A table of 9 point defects in crystals that contain palladium is given below, with the distance to the site's neighbours, density of states near the Fermi level and change in volume per atom of each. These quantities were computed with PBEsol, and the unnamed code was used for the calculations.

```
crystal   crystal structure                                           defect  mean distance to neighbours (Å)  DOS within 0.4 eV of the Fermi level (states/eV per atom)  change in volume (%)
Ni3PdSi4                 Pm                                         8.33% Zn                             2.58                                                      0.308                  1.55
SrPdAs             P6_3/mmc                       Cd-doped, cell of 24 atoms                             2.56                                                      0.492                  1.38
Ti3Pd5               P4/mmm                       Hf-doped, cell of 32 atoms                             2.94                                                      0.736                  1.04
MgPd2Pt5             I4/mmm                       In-doped, cell of 32 atoms                             2.80                                                      0.864                  1.01
PdPtSi2              P2_1/m  6.25% Ge, −3% biaxial strain in the (010) plane                             2.63                                                      0.230                  0.50
Pd2Si                 P-62m                       Pt-doped, cell of 27 atoms                             2.41                                                      0.223                  0.26
ThAl8Pd4             I4/mmm                                         6.25% Zn                             2.69                                                      0.338                  0.09
NiPdSi2              Pmn2_1                       Co-doped, cell of 32 atoms                             2.49                                                      0.285                 -1.50
LaPd2Sb2             P4/nmm                                           25% Ge                             2.54                                                      0.467                 -3.66
```

The largest distance to the site's neighbours in the table is found for Hf-doped Ti3Pd5 (2.94 Å), and the smallest distance to the site's neighbours for Pt-doped Pd2Si (2.41 Å). A larger distance to the site's neighbours mostly goes with a higher density of states near the Fermi level in this table, but not in every case. An exception to this tendency is formed by PdPtSi2 with 6.25% Ge and LaPd2Sb2 with 25% Ge. The distance to the site's neighbours of PdPtSi2 with 6.25% Ge is larger (2.63 Å against 2.54 Å), yet its density of states near the Fermi level (0.230 states/eV per atom) is lower than that of LaPd2Sb2 with 25% Ge (0.467 states/eV per atom). The table can be split into the 4 crystals that contain silicon and the rest. The mean distance to the site's neighbours is 2.53 Å for the first group and 2.71 Å for the second.